Results for films with (100) faces: ionisation energy and minimum direct gap

Below you will find ionisation energy and minimum direct gap of 15 films with (100) faces. The numbers come from PBE calculations run in GPAW 26.7.0.

\begin{tabular}{lrrrr}
\hline
crystal & crystal structure & film & ionisation energy (eV) & minimum direct gap (eV) \\
\hline
Ge4Se5S3(100) & C2 & 15.3 Å & 5.75 & 1.40 \\
AlIn2As3(100) & I-4m2 & 6.4 Å & 4.99 & 0.84 \\
Ga5Sb2As3(100) & C2 & 18.8 Å & 4.35 & 0.69 \\
Si4Ge(100) & C2/m & 16.9 Å, H-capped & 4.66 & 0.94 \\
Cs2Se3(100) & Cmc2\_1 & 16.2 Å & 4.39 & 0.87 \\
ZnHg2Te2Se(100) & I-4m2 & 9.0 Å & 5.12 & 0.72 \\
MgNb2O6(100) & P-42\_1m & 9.5 Å & 7.74 & 3.11 \\
MgZn2SeS2(100) & I-4m2 & 8.0 Å & 6.00 & 2.30 \\
AgInTe2(100) & P-42\_1m & 11.0 Å & 5.02 & 0.46 \\
NaZnSb(100) & P4/nmm & 8.9 Å & 3.48 & 0.22 \\
Zn3SO2(100) & Imm2 & 5.2 Å & 5.99 & 1.94 \\
BaZnPF(100) & P4/nmm & 8.3 Å & 3.78 & 1.20 \\
Zr3Se2O4(100) & – & 7 Å, Se at the surface & 5.43 & 0.24 \\
MgCd4Te5(100) & Imm2 & 9.3 Å & 5.44 & 1.57 \\
Ti2O3(100) & Pnma & 3.9 Å & 4.50 & 0.57 \\
\hline
\end{tabular}

For minimum direct gap, the range runs from 0.22 eV for NaZnSb(100) up to 3.11 eV for MgNb2O6(100). In most cases a higher ionisation energy goes along with a larger minimum direct gap. Zr3Se2O4(100) and BaZnPF(100) are a case where it does not hold. Zr3Se2O4(100) has 5.43 eV for ionisation energy and BaZnPF(100) has 3.78 eV, yet the minimum direct gap of Zr3Se2O4(100) is smaller, at 0.24 eV against 1.20 eV. Look at Zr3Se2O4(100) and MgCd4Te5(100): with ionisation energy at 5.43 eV and 5.44 eV they are close, yet the minimum direct gap is 0.24 eV for one and 1.57 eV for the other. Averaged over the 3 crystals that contain magnesium, the minimum direct gap is 2.33 eV. The others average 0.84 eV.